**Density of states near the Fermi level and maximum atomic spin moment of elemental crystals, calculated values**

Below are 10 elemental crystals with their density of states near the Fermi level and maximum atomic spin moment. The values were calculated with PBE, using FLEUR. Structure relaxation was done earlier, with PBEsol.

| crystal | DOS within 0.2 eV of the Fermi level (states/eV per atom) | max. spin moment of an atom (μB) |
|---|---|---|
| Co (bcc) | 1.424 | 1.8 |
| Ir (bcc) | 1.747 | 0.4 |
| Co (P6_3/mmc) | 0.884 | 1.7 |
| Co (hcp) | 0.839 | 1.7 |
| Ni (P6/mmm) | 1.951 | 0.7 |
| Co (fcc) | 1.123 | 1.7 |
| Tm (hcp) | 11.103 | 1.2 |
| Co (Cmcm) | 1.060 | 1.7 |
| Ni (I4/mmm) | 1.345 | 0.6 |
| Tb (hcp) | 5.599 | 5.9 |

The maximum atomic spin moment is largest for Tb (5.9 μB) and smallest for Ir (0.4 μB). For this set, the maximum atomic spin moment and the density of states near the Fermi level appear unrelated.